**A table of calculated electron affinity and ionisation energy for sheets that contain tellurium**

Using CP2K and PBEsol, we determined the electron affinity and ionisation energy of 17 sheets that contain tellurium. The table summarizes these results.

| crystal | electron affinity (eV) | ionisation energy (eV) |
|---|---|---|
| ScSbTeSe2 | 5.2 | 5.78 |
| BiSbTeSe2 | 4.8 | 5.67 |
| Al2TeSe | 3.8 | 5.62 |
| GaIn5Te6 | 3.8 | 5.33 |
| TiTeSe | 5.3 | 5.29 |
| Bi6Te6SeS2 | 4.4 | 5.28 |
| BiSbTe3 | 4.5 | 5.21 |
| MoTeSe | 3.7 | 5.01 |
| Sb2Te3 | 4.3 | 5.00 |
| ZnTe | 4.2 | 4.97 |
| MoTe2 | 3.7 | 4.85 |
| WMoTe2S2 | 3.6 | 4.85 |
| WMoTe4 | 3.6 | 4.74 |
| WTeS | 3.1 | 4.50 |
| SnSb2Te4 | 3.5 | 4.01 |
| WTe2 | 3.0 | 3.98 |
| WTeO | 2.8 | 3.35 |

The extremes of the ionisation energy were 5.78 eV for ScSbTeSe2 and 3.35 eV for WTeO. In general, a larger electron affinity went together with a higher ionisation energy, although not in every case. One deviation concerned BiSbTe3 and Al2TeSe. Although BiSbTe3 had the larger electron affinity, with 4.5 eV against 3.8 eV, its ionisation energy (5.21 eV) was lower than that of Al2TeSe (5.62 eV). The mean ionisation energy was 4.28 eV among the 5 crystals that contain tungsten and 5.17 eV among the others.